We calculated the density of states near the Fermi level, mean nearest-neighbour distance and work function of 9 films with (100) faces with PBE, using CP2K. The values are collected below.

```
crystal        crystal structure                     film  DOS within 0.2 eV of the Fermi level (states/eV per atom)  mean nearest-neighbour distance (Å)  work function (eV)
PtMo(100)                   Pmma                    6.7 Å                                                       1.16                                 2.71                5.07
TiSi(100)                      –  10 Å, Si at the surface                                                       0.61                                 2.45                2.81
CoNiSi2(100)                P2_1                    8.9 Å                                                       0.61                                 2.28                4.95
Pd4Si3Ge(100)                  –  11 Å, Ge at the surface                                                       0.48                                 2.48                4.41
Pt2Si(100)                I4/mmm                    9.8 Å                                                       0.44                                 2.47                5.32
PdPtSi(100)                I-4m2                   10.1 Å                                                       0.38                                 2.45                5.03
PtSi(100)                   Pnma                    8.4 Å                                                       0.36                                 2.41                4.99
ZrNiSi2(100)              Pmn2_1                    7.7 Å                                                       0.35                                 2.43                4.16
PtGe(100)                   Pnma                   11.6 Å                                                       0.34                                 2.52                4.59
```

At the two ends of the density of states near the Fermi level range are PtMo(100), with 1.16 states/eV per atom, and PtGe(100), with 0.34 states/eV per atom. The work function varies without a clear pattern when the crystals are ordered by density of states near the Fermi level.